Table of density of states near the Fermi level and basal-plane Drude plasma energy for crystals of space group I4/mmm

VASP calculations with PBE supplied the density of states near the Fermi level and basal-plane Drude plasma energy of the 9 crystals of space group I4/mmm tabulated below. Mean atomic masses in the table come directly from the formulas, not from the calculations.

\begin{tabular}{lrrr}
\hline
crystal & DOS within 0.2 eV of the Fermi level (states/eV per atom) & mean atomic mass (u) & basal-plane Drude plasma energy (eV) \\
\hline
LuPd2 & 0.587 & 129 & 4.27 \\
LuGa2Ni2C & 0.461 & 74 & 3.93 \\
HfH2 & 0.180 & 60 & 3.91 \\
Co2NiCu & 1.183 & 60 & 6.11 \\
FeNi3 & 1.017 & 58 & 5.43 \\
YNi2P2 & 0.316 & 54 & 3.90 \\
Zr2TiC3 & 0.142 & 44 & 2.66 \\
ZrH2 & 0.210 & 31 & 3.52 \\
TiH2 & 0.417 & 17 & 3.01 \\
\hline
\end{tabular}

- Of the crystals listed, Co2NiCu has the highest basal-plane Drude plasma energy, 6.11 eV, and Zr2TiC3 the lowest, 2.66 eV.
- Crystals with a higher density of states near the Fermi level tend to have a higher basal-plane Drude plasma energy as well.
- TiH2 runs against this tendency: its density of states near the Fermi level of 0.417 states/eV per atom is higher than that of HfH2 (0.180 states/eV per atom), yet its basal-plane Drude plasma energy, 3.01 eV, is lower than the 3.91 eV of HfH2.
- Among the 4 crystals that contain nickel, the basal-plane Drude plasma energy averages 4.84 eV. The remaining crystals average 3.47 eV.
- Down one group of the periodic table, with only one element changed, the basal-plane Drude plasma energy rises at each step: TiH2 3.01 eV, ZrH2 3.52 eV, HfH2 3.91 eV.